### Band gap, minimum optical phonon frequency, elastic constant C12 and formation energy for crystals that contain scandium, as calculated

For 8 crystals that contain scandium, the table gives the band gap, minimum optical phonon frequency, elastic constant C12 and formation energy. These are calculated values, obtained with PBE in VASP.

| crystal | structure | band gap (eV) | min. optical phonon at Γ (cm⁻¹) | C12 (GPa) | formation energy (eV/atom) |
|---|---|---|---|---|---|
| ScPS4 | I-4 | 1.52 | 67.95 | 9 | -0.78 |
| Sc3InN4 | Pm-3m | 0.51 | 156.21 | 115 | -1.31 |
| YSc2InN4 | P4/mmm | 0.34 | 74.78 | 66 | -1.24 |
| YSc2GaN4 | P4/mmm | 0.30 | -165.23 | 53 | -1.30 |
| Sc4InN5 | I4/mmm | 0.24 | 110.26 | 74 | -1.44 |
| YSc2AlN4 | P4/mmm | 0.22 | -212.84 | 58 | -1.54 |
| LiScCoH5 | P4/nmm | 0.20 | 123.19 | 41 | -0.39 |
| ScBN2 | P4/mmm | 0.00 | -742.73 | 42 | 0.11 |

The elastic constant C12 is highest for Sc3InN4, at 115 GPa, and lowest for ScPS4, at 9 GPa. On the whole, the elastic constant C12 is lower where the formation energy is higher, although this is a tendency and not a strict rule. One exception: Sc3InN4 has a higher formation energy than YSc2AlN4 (-1.31 eV/atom against -1.54 eV/atom), while its elastic constant C12 is higher (115 GPa against 58 GPa). A further exception is found for ScBN2 and ScPS4. The formation energy of ScBN2 is higher (0.11 eV/atom against -0.78 eV/atom), but its elastic constant C12 of 42 GPa is higher than the 9 GPa of ScPS4.

Negative entries in this phonon table should not be read as ordinary frequencies. They mark imaginary frequencies, and an imaginary frequency tells us that the structure is not stable in the form given.